**Volume per atom and density results for crystals that contain bismuth**

The following volume per atom and density values were obtained from VASP 6.6.1 calculations with r2SCAN. The set comprised 16 crystals that contain bismuth. The mean atomic mass was not a result of the calculations. It followed from the chemical formula.

```
crystal             structure  volume per atom (Å³)  density (g/cm³)  mean atomic mass (u)
RbK2BiBr6               Fm-3m                44.072            3.210                  85.2
Sr4InBi                  P4mm                41.058            4.545                 112.4
Sr7CaIn2Bi2              Fmm2                40.189            4.480                 108.4
Bi4Se3SI4                  Pm                34.554            6.458                 134.4
NaBi2             cubic Laves                34.341            7.107                 147.0
AlGa5Bi6                   Cm                32.292            6.983                 135.8
AlIn4BBi4P2              C222                29.749            6.489                 116.2
Cd2Bi                  P6/mmm                26.372            9.105                 144.6
Nb3Bi                   Pm-3n                19.174           10.559                 121.9
GaPt6Bi                P4/mmm                16.331           18.419                 181.1
SnBiO4                  I-4m2                15.471            7.007                  65.3
KBiO3        cubic perovskite                14.819            6.635                  59.2
BaNaHfBiO6             P4/nmm                14.251            7.501                  64.4
La2AlBiO6              P4/mmm                14.107            7.178                  61.0
GaCu6Bi                  Pmm2                14.100            9.716                  82.5
LaAl2BiO6               Fm-3m                10.724            7.709                  49.8
```

RbK2BiBr6 came out with the largest volume per atom, 44.072 Å³. At the other end, LaAl2BiO6 gave 10.724 Å³. As a rule, where the density was higher, the volume per atom was smaller. Nb3Bi and La2AlBiO6 went against this trend. Nb3Bi had the higher density of the two (10.559 g/cm³ against 7.178 g/cm³), yet its volume per atom was larger: 19.174 Å³ against 14.107 Å³. Nb3Bi was the denser of the two even though its volume per atom was larger. Its atoms were heavier on average, 121.9 u against 61.0 u for La2AlBiO6, and since density is mean atomic mass over volume per atom, this accounted for the difference. NaBi2 (7.107 g/cm³) and SnBiO4 (7.007 g/cm³) were nearly equal in density. The volume per atom, however, was 34.341 Å³ for NaBi2 and 15.471 Å³ for SnBiO4. The 5 crystals that contain oxygen had a mean volume per atom of 13.874 Å³, the others one of 30.203 Å³.